**Crystals that contain silver, calculated maximum atomic spin moment and band gap on the k-point mesh**

Below are maximum atomic spin moment and band gap on the k-point mesh for 7 crystals that contain silver. These are calculated values, obtained with r2SCAN in VASP. Before these calculations, all structures had been relaxed with PBE+U. Zero stands for any gap under 0.1 eV. Mean atomic masses are given from the formula and are not calculation results. Some of these crystals exist only on paper. Calculations like these cannot show whether all of them can be made.

| crystal | structure | mean atomic mass (u) | max. spin moment of an atom (μB) | gap on the k-point mesh (eV) |
|---|---|---|---|---|
| LiV4Ag3O12 | Cm | 36.3 | 0.0 | 1.6 |
| CrAgF4 | P2/c | 39.3 | 2.9 | 2.1 |
| VCdAgF6 | P-31c | 42.8 | 1.9 | 1.1 |
| CdCoAgF6 | P-31c | 43.7 | 3.0 | 0.0 |
| Mn3NiAg4O8 | C2/m | 48.9 | 3.8 | 0.0 |
| Mn3ZnAg4O8 | C2/m | 49.4 | 3.7 | 0.0 |
| CrCuAg6F12 | R-3 | 49.5 | 2.9 | 0.3 |

- Crystals with a larger band gap on the k-point mesh mostly have a smaller maximum atomic spin moment.
- The tendency does not hold for CrAgF4 and VCdAgF6. Here CrAgF4 has the larger band gap on the k-point mesh, 2.1 eV against 1.1 eV, but a larger maximum atomic spin moment, 2.9 μB against 1.9 μB.
- The largest maximum atomic spin moment is found for Mn3NiAg4O8, with 3.8 μB. The smallest is found for LiV4Ag3O12, with 0.0 μB.